Lattice parameter a, minimum direct gap and density of crystals of space group R3m: calculated values

Calculated values of the lattice parameter a, minimum direct gap and density are reported here for 9 crystals of space group R3m. All calculations were carried out in SIESTA at the PBEsol+U level.

```
crystal    a (Å)  minimum direct gap (eV)  density (g/cm³)
MgTiO3     5.393                     3.06            3.417
TiSi3O8    5.413                     4.44            1.882
CaTiO3     5.460                     2.88            3.893
Si3SnO8    5.462                     2.81            2.299
HfSi3O8    5.467                     4.87            2.700
PbTiO3     5.582                     1.99            8.172
HfTiPb2O6  5.689                     2.66            9.311
TiSnPb2O6  5.694                     2.49            8.549
ZrTiPb2O6  5.710                     2.67            8.099
```

Where the lattice parameter a is larger, the density is mostly higher too. This tendency is not followed by Si3SnO8 and MgTiO3. Although Si3SnO8 has the larger lattice parameter a (5.462 Å, compared with 5.393 Å for MgTiO3), its density of 2.299 g/cm³ is lower than the 3.417 g/cm³ of MgTiO3. A deviation of the same kind is observed for HfSi3O8 relative to CaTiO3. The lattice parameter a of HfSi3O8 is larger, at 5.467 Å against 5.460 Å, but a lower density is obtained for it (2.700 g/cm³ against 3.893 g/cm³). The smallest lattice parameter a was calculated for MgTiO3 and the largest for ZrTiPb2O6, with values of 5.393 Å and 5.710 Å respectively. For the 4 entries that contain lead, the mean lattice parameter a comes to 5.669 Å. The other entries give a mean of 5.439 Å.